# Calculated change in volume per atom, distance to the site's neighbours and density of states near the Fermi level of point defects in crystals that contain nitrogen

Each row holds one of 15 point defects in crystals that contain nitrogen. The columns give the change in volume per atom, distance to the site's neighbours and density of states near the Fermi level, calculated with PBEsol in VASP 6.6.1.

<table>
<tr><th>crystal</th><th>crystal structure</th><th>defect</th><th>change in volume (%)</th><th>mean distance to neighbours (Å)</th><th>DOS within 0.4 eV of the Fermi level (states/eV per atom)</th></tr>
<tr><td>ZrTiCN</td><td>R3m</td><td>25% B</td><td>2.177</td><td>2.25</td><td>0.29</td></tr>
<tr><td>TaNbN2</td><td>P-6m2</td><td>C-doped, cell of 36 atoms</td><td>0.196</td><td>2.19</td><td>0.22</td></tr>
<tr><td>Al2Ga2AsN3</td><td>Pm</td><td>8.33% C</td><td>−0.166</td><td>2.01</td><td>0.06</td></tr>
<tr><td>WN</td><td>WC type</td><td>12.5% Mo</td><td>−0.202</td><td>2.20</td><td>0.50</td></tr>
<tr><td>TaW2N3</td><td>R32</td><td>Bi-doped, +2% biaxial strain in the (0001) plane, cell of 24 atoms</td><td>3.060</td><td>2.42</td><td>0.43</td></tr>
<tr><td>TaWN2</td><td>P-6m2</td><td>C-doped, cell of 36 atoms</td><td>0.163</td><td>2.20</td><td>0.37</td></tr>
<tr><td>WMoN</td><td>I4_1md</td><td>25% B</td><td>1.631</td><td>2.13</td><td>0.48</td></tr>
<tr><td>HfTiCN</td><td>P4mm</td><td>O-doped, cell of 32 atoms</td><td>0.170</td><td>2.27</td><td>0.26</td></tr>
<tr><td>HfTiN2</td><td>P-3m1</td><td>16.7% Ta</td><td>−0.717</td><td>2.20</td><td>0.36</td></tr>
<tr><td>Zr4TiN5</td><td>R-3m</td><td>6.67% S</td><td>3.163</td><td>2.47</td><td>0.36</td></tr>
<tr><td>Zr2Hf3N5</td><td>Immm</td><td>20% C</td><td>1.648</td><td>2.27</td><td>0.29</td></tr>
<tr><td>Hf2Ti3C2N3</td><td>Cm</td><td>25% Si</td><td>5.766</td><td>2.40</td><td>0.34</td></tr>
<tr><td>TiTaN2</td><td>P-6</td><td>11.1% Bi</td><td>1.798</td><td>2.35</td><td>0.35</td></tr>
<tr><td>ZrHfCN</td><td>R3m</td><td>Se-doped, cell of 28 atoms</td><td>4.505</td><td>2.52</td><td>0.26</td></tr>
<tr><td>ZrNb5CN5</td><td>P3m1</td><td>20% O</td><td>0.496</td><td>2.30</td><td>0.28</td></tr>
</table>

The density of states near the Fermi level ranges from 0.06 states/eV per atom for Al2Ga2AsN3 with 8.33% C to 0.50 states/eV per atom for WN with 12.5% Mo. These data show no clear dependence of the density of states near the Fermi level on the change in volume per atom. Among the crystals, 4 contain tungsten. Their mean density of states near the Fermi level is 0.45 states/eV per atom, against 0.28 states/eV per atom for the rest.